### Calculated formation energy and effective hole mass for crystals of four elements

For 14 crystals of four elements, the formation energy and effective hole mass were calculated with PBE using VASP, and the results are collected in the table below.

```
crystal	structure	formation energy (eV/atom)	hole mass (mₑ)
K2Na5AgSe4	Cm	-0.936	1.3
Sc2Zn2CdO6	R3m	-2.239	0.9
Mg4Si3SnN8	R3m	-0.663	1.5
Al2CuAgS4	I-4	-0.778	0.9
Cs2CaHgF6	Fm-3m	-2.726	1.7
AlGa3In3P7	R3m	-0.337	0.2
Sr2TaBiO6	Pmm2	-2.441	1.2
Al2GaBAs4	Pm	-0.199	0.2
Zn5Te2SeS2	Imm2	-0.607	0.3
MgZn2CdSe4	Pm	-0.812	0.3
Al5Ga2As6P	Cm	-0.464	0.2
Ag3TeS3Cl	R3m	-0.169	1.0
Lu6TaNbO14	C2/m	-3.406	2.2
La2Si3N4O3	P-42_1m	-2.097	1.5
```

On balance, a higher formation energy goes with a smaller effective hole mass in this set. Mg4Si3SnN8 and Sc2Zn2CdO6 illustrate an exception: the formation energy of Mg4Si3SnN8 (-0.663 eV/atom) is higher than that of Sc2Zn2CdO6 (-2.239 eV/atom), but the effective hole mass of Mg4Si3SnN8 (1.5 mₑ) is larger than that of Sc2Zn2CdO6 (0.9 mₑ).

A mean formation energy of -2.546 eV/atom is found for the 4 crystals that contain oxygen, and one of -0.769 eV/atom for those that do not. Of the crystals listed, Ag3TeS3Cl has the highest formation energy, at -0.169 eV/atom, and Lu6TaNbO14 the lowest formation energy, at -3.406 eV/atom.